Outward shift of the neighbours, defect formation energy and maximum shift of a host atom for a set of germanium vacancies

For 13 germanium vacancies, outward shift of the neighbours, defect formation energy and maximum shift of a host atom were computed at the PBEsol level using the unnamed plane-wave code and are summarized in the table.

<table>
<tr><th>crystal</th><th>crystal structure</th><th>defect</th><th>mean outward shift of neighbours (Å)</th><th>defect formation energy (eV)</th><th>max. shift of a host atom (Å)</th></tr>
<tr><td>Ge3N4</td><td>Fd-3m</td><td>Ge vacancy (4-fold site), cell of 27 atoms</td><td>0.276</td><td>8.0</td><td>0.3</td></tr>
<tr><td>YNbGe2O8</td><td>I-4</td><td>Ge vacancy (site 2 of 2), cell of 23 atoms</td><td>0.249</td><td>10.7</td><td>0.3</td></tr>
<tr><td>GeC</td><td>P3m1</td><td>Ge vacancy (site 3 of 5), cell of 29 atoms</td><td>0.203</td><td>7.7</td><td>0.2</td></tr>
<tr><td>GeSnO4</td><td>P2/c</td><td>Ge vacancy, cell of 23 atoms</td><td>0.132</td><td>11.9</td><td>0.2</td></tr>
<tr><td>IrGeP</td><td>Pmn2_1</td><td>Ge vacancy, cell of 23 atoms</td><td>0.027</td><td>2.9</td><td>0.3</td></tr>
<tr><td>Cu3Ge</td><td>P6_3/mmc</td><td>Ge vacancy, cell of 23 atoms</td><td>-0.032</td><td>1.2</td><td>0.1</td></tr>
<tr><td>FeGe</td><td>P2_13</td><td>Ge vacancy, cell of 31 atoms</td><td>-0.048</td><td>1.7</td><td>0.2</td></tr>
<tr><td>Ge</td><td>R-3</td><td>Ge vacancy (site 2 of 2), cell of 31 atoms</td><td>-0.102</td><td>1.3</td><td>0.7</td></tr>
<tr><td>TiPdGe</td><td>P-62m</td><td>Ge vacancy (next to 6 Pd and 3 Ti), cell of 26 atoms</td><td>-0.184</td><td>1.6</td><td>0.3</td></tr>
<tr><td>SiGe6Sn5</td><td>P31m</td><td>Ge vacancy (site 1 of 3), cell of 35 atoms</td><td>-0.303</td><td>1.9</td><td>0.6</td></tr>
<tr><td>Si3Ge4C</td><td>R3m</td><td>Ge vacancy (site 4 of 4), cell of 31 atoms</td><td>-0.372</td><td>1.6</td><td>0.4</td></tr>
<tr><td>SiGe3O8</td><td>C2</td><td>Ge vacancy (site 2 of 2), cell of 23 atoms</td><td>-0.387</td><td>11.5</td><td>0.7</td></tr>
<tr><td>Ge3Sn</td><td>P3m1</td><td>Ge vacancy (next to 4 Ge), cell of 35 atoms</td><td>-0.580</td><td>1.0</td><td>2.0</td></tr>
</table>

The outward shift of the neighbours of the Ge vacancy in Ge3N4, 0.276 Å, is the maximum of the set. The minimum, -0.580 Å, belongs to the Ge vacancy in Ge3Sn. In most cases the outward shift of the neighbours is smaller where the maximum shift of a host atom is larger. Compared with the Ge vacancy in Cu3Ge, the Ge vacancy in Ge3N4 has a larger maximum shift of a host atom (0.3 Å against 0.1 Å), while its outward shift of the neighbours is larger (0.276 Å against -0.032 Å). The outward shift of the neighbours averages -0.354 Å over the 3 entries that contain silicon and -0.006 Å over all other entries.

Defect energies are computed for neutral defects, using the pure elements as the reference for exchanged atoms.